Bulk modulus, elastic constant C33, mean nearest-neighbour distance and transverse speed of sound in a set of crystals of four elements

We calculated the bulk modulus, elastic constant C33, mean nearest-neighbour distance and transverse speed of sound of 18 crystals of four elements with PBE, using CP2K. The table shows the results.

```json
[
  {"crystal": "YTaSi2O8 (I-4m2)", "bulk modulus (GPa)": 200.44, "C33 (GPa)": 466.2, "mean nearest-neighbour distance (Å)": 1.7307, "transverse speed of sound (km/s)": 4.11},
  {"crystal": "KNaTa2O6 (P4/mmm)", "bulk modulus (GPa)": 192.12, "C33 (GPa)": 428.0, "mean nearest-neighbour distance (Å)": 2.1473, "transverse speed of sound (km/s)": 4.17},
  {"crystal": "LaTaGe2O8 (I-4m2)", "bulk modulus (GPa)": 161.46, "C33 (GPa)": 387.2, "mean nearest-neighbour distance (Å)": 1.8649, "transverse speed of sound (km/s)": 3.13},
  {"crystal": "ScInCu2O4 (P-3m1)", "bulk modulus (GPa)": 126.92, "C33 (GPa)": 324.3, "mean nearest-neighbour distance (Å)": 1.9379, "transverse speed of sound (km/s)": 2.74},
  {"crystal": "ScGaIn2O6 (P-6m2)", "bulk modulus (GPa)": 158.60, "C33 (GPa)": 243.3, "mean nearest-neighbour distance (Å)": 2.0630, "transverse speed of sound (km/s)": 3.37},
  {"crystal": "Mg2HfGeO6 (R3)", "bulk modulus (GPa)": 146.92, "C33 (GPa)": 223.5, "mean nearest-neighbour distance (Å)": 1.9835, "transverse speed of sound (km/s)": 3.65},
  {"crystal": "GaIn2BiO6 (R3)", "bulk modulus (GPa)": 130.05, "C33 (GPa)": 168.8, "mean nearest-neighbour distance (Å)": 2.1157, "transverse speed of sound (km/s)": 2.58},
  {"crystal": "Al3Ga2InP6 (P31m)", "bulk modulus (GPa)": 76.58, "C33 (GPa)": 163.4, "mean nearest-neighbour distance (Å)": 2.4005, "transverse speed of sound (km/s)": 3.69},
  {"crystal": "TiAlCoAg (P4mm)", "bulk modulus (GPa)": 127.81, "C33 (GPa)": 157.1, "mean nearest-neighbour distance (Å)": 2.5794, "transverse speed of sound (km/s)": 2.68},
  {"crystal": "AlGaSbP (P3m1)", "bulk modulus (GPa)": 55.46, "C33 (GPa)": 130.8, "mean nearest-neighbour distance (Å)": 2.4759, "transverse speed of sound (km/s)": 2.82},
  {"crystal": "Ba2TiPbO6 (P4mm)", "bulk modulus (GPa)": 100.04, "C33 (GPa)": 130.1, "mean nearest-neighbour distance (Å)": 2.1675, "transverse speed of sound (km/s)": 3.13},
  {"crystal": "CdSnSeS (P4/mmm)", "bulk modulus (GPa)": 56.11, "C33 (GPa)": 121.0, "mean nearest-neighbour distance (Å)": 2.8770, "transverse speed of sound (km/s)": 2.19},
  {"crystal": "AlIn3Sb2P2 (R3m)", "bulk modulus (GPa)": 47.56, "C33 (GPa)": 97.3, "mean nearest-neighbour distance (Å)": 2.6514, "transverse speed of sound (km/s)": 2.23},
  {"crystal": "Hg4TeSeS2 (P3m1)", "bulk modulus (GPa)": 41.90, "C33 (GPa)": 72.1, "mean nearest-neighbour distance (Å)": 2.6653, "transverse speed of sound (km/s)": 1.32},
  {"crystal": "LaSc2S4I (P4/mmm)", "bulk modulus (GPa)": 51.63, "C33 (GPa)": 70.8, "mean nearest-neighbour distance (Å)": 2.6161, "transverse speed of sound (km/s)": 2.12},
  {"crystal": "Cd2HgTe2S (P3m1)", "bulk modulus (GPa)": 38.16, "C33 (GPa)": 65.7, "mean nearest-neighbour distance (Å)": 2.7339, "transverse speed of sound (km/s)": 1.50},
  {"crystal": "SnPbSeS (R3m)", "bulk modulus (GPa)": 41.45, "C33 (GPa)": 53.6, "mean nearest-neighbour distance (Å)": 2.9695, "transverse speed of sound (km/s)": 1.91},
  {"crystal": "GaInCdSe4 (I-4)", "bulk modulus (GPa)": 29.08, "C33 (GPa)": 43.4, "mean nearest-neighbour distance (Å)": 2.5259, "transverse speed of sound (km/s)": 1.83}
]
```

Crystals with a higher elastic constant C33 mostly have a higher bulk modulus as well. An exception is ScInCu2O4, whose elastic constant C33 of 324.3 GPa is higher than that of Mg2HfGeO6 (223.5 GPa), while its bulk modulus, 126.92 GPa, is lower than that of Mg2HfGeO6, 146.92 GPa. YTaSi2O8 has the highest bulk modulus in the table, 200.44 GPa, and GaInCdSe4 has the lowest, 29.08 GPa. For the 3 crystals that contain tantalum, the mean bulk modulus comes to 184.67 GPa. The remaining crystals have a mean of 81.88 GPa.